## Outward shift of the neighbours and maximum shift of a host atom across point defects in crystals that contain tungsten

This entry collects the outward shift of the neighbours and maximum shift of a host atom of 13 point defects in crystals that contain tungsten. All values come from EAM calculations run in LAMMPS 22 Jul 2025.

```
crystal  crystal structure                                                    defect  mean outward shift of neighbours (Å)  max. shift of a host atom (Å)
TaW              CsCl type                               W vacancy, cell of 31 atoms                                  -0.1                          0.112
Ta3W4                   R3                 W vacancy (site 2 of 2), cell of 34 atoms                                  -0.1                          0.126
TaW3                 Fm-3m        W vacancy (next to 4 Ta and 4 W), cell of 31 atoms                                  -0.1                          0.075
TaW5Mo2                 Pm  W vacancy (next to 1 Mo, 1 Ta and 6 W), cell of 31 atoms                                  -0.1                          0.085
TiW7                  P2/m                 W vacancy (site 3 of 4), cell of 31 atoms                                  -0.1                          0.077
Ta2W                P4/mmm                Ta vacancy (next to 8 W), cell of 23 atoms                                   0.0                          0.041
CuPt2W              P4/mmm                       Cu-on-Pt antisite, cell of 32 atoms                                   0.0                          0.040
Ta3WMo3                R3m                Ta vacancy (site 1 of 3), cell of 27 atoms                                   0.0                          0.096
WMo7                 Im-3m                        Mo-on-W antisite, cell of 32 atoms                                   0.0                          0.006
TaWMo                 I4mm                        Mo-on-W antisite, cell of 27 atoms                                   0.0                          0.006
WMo8                I4/mmm         W-on-Mo antisite (next to 8 Mo), cell of 27 atoms                                   0.0                          0.005
WMo3                P4/mmm         W-on-Mo antisite (next to 8 Mo), cell of 32 atoms                                   0.0                          0.006
TaW2                  Fmmm                        Ta-on-W antisite, cell of 36 atoms                                   0.0                          0.034
```

Crystals with a larger outward shift of the neighbours tend to have a smaller maximum shift of a host atom, though the trend is not strict. Among the crystals that break the pattern are the Ta vacancy in Ta3WMo3 and the W vacancy in TaW3, where a larger outward shift of the neighbours for the Ta vacancy in Ta3WMo3 (0.0 Å against -0.1 Å) goes with a larger maximum shift of a host atom (0.096 Å against 0.075 Å). Separating out the 8 crystals that contain tantalum gives a mean maximum shift of a host atom of 0.072 Å for that group and 0.027 Å for the remainder.